**Volume per atom and density for a set of crystals that contain hydrogen**

For 14 crystals that contain hydrogen, the volume per atom and density were calculated with PBE using VASP. The values are given below. The mean atomic mass in the table is not a result of the calculations but follows directly from the formula.

| crystal | volume per atom (Å³) | mean atomic mass (u) | density (g/cm³) |
|---|---|---|---|
| NaH (Cm) | 14.2 | 12 | 1.4 |
| CoPdH2 (R-3m) | 8.1 | 42 | 8.6 |
| Sr3CuH2 (P-62m) | 35.3 | 55 | 2.6 |
| LiTa2H2 (P-3m1) | 11.3 | 74 | 10.9 |
| TaH (I-4m2) | 10.4 | 91 | 14.6 |
| CaGaSiH (P3m1) | 17.3 | 35 | 3.3 |
| H6C3NO (P-1) | 9.5 | 7 | 1.1 |
| MoH4 (P-1) | 9.2 | 20 | 3.6 |
| Ta2H (P4/mmm) | 14.0 | 121 | 14.3 |
| PrRh3H (Pm-3m) | 14.4 | 90 | 10.4 |
| MgPb2H6N (Fm-3m) | 10.2 | 46 | 7.5 |
| Rh8H (Fm-3m) | 12.8 | 92 | 11.9 |
| SbH2 (fluorite) | 12.2 | 41 | 5.6 |
| LuH3 (Cu3Au type) | 8.4 | 44 | 8.8 |

The largest volume per atom in the table is found for Sr3CuH2 (35.3 Å³), and the smallest volume per atom for CoPdH2 (8.1 Å³). No clear relation between mean atomic mass and volume per atom is seen in this table.